Point defects in crystals that contain nitrogen: calculated change in volume per atom and distance to the site's neighbours

For 12 point defects in crystals that contain nitrogen, the change in volume per atom and distance to the site's neighbours were calculated with PET-OMat-S using UPET, and the results are collected in the following table.

```
crystal    crystal structure                      defect  change in volume (%)  mean distance to neighbours (Å)
Si3Ge3N8                R-3m   B-doped, cell of 28 atoms                -2.263                            1.935
TaVWN3                   P-6                      25% Nb                 0.178                            2.162
Sc5GaN6                P-3m1  Ti-doped, cell of 48 atoms                -0.800                            2.173
YSc5N6                  C2/m  Mn-doped, cell of 36 atoms                -1.625                            2.174
Y3Sc2InN6               P3m1  Hf-doped, cell of 36 atoms                 0.040                            2.255
ScAlIn2N4              P-42m                    6.25% Cd                 0.208                            2.275
ZrN                NiAs type                    5.56% Hf                -0.197                            2.278
ZrHfN2                  C2/m                       25% C                 2.017                            2.283
ZrHf2TiN4               P2/m                       25% O                 1.352                            2.353
Zr2Hf3N5                C2/m                     6.67% O                 0.149                            2.358
TaNb2CN2                P3m1                    12.5% Bi                 3.596                            2.451
In2AsN                 P-4m2                      25% Si                 7.681                            2.583
```

On the whole, the change in volume per atom follows the distance to the site's neighbours, with crystals of larger distance to the site's neighbours mostly showing a larger change in volume per atom. The trend does not hold for every pair. For ZrN with 5.56% Hf the distance to the site's neighbours is 2.278 Å, larger than the 2.162 Å of TaVWN3 with 25% Nb, but the change in volume per atom of ZrN with 5.56% Hf is -0.197 %, which is smaller than the 0.178 % found for TaVWN3 with 25% Nb. Among all entries, the largest change in volume per atom is found for In2AsN with 25% Si and the smallest change in volume per atom for B-doped Si3Ge3N8, with values of 7.681 % and -2.263 % respectively.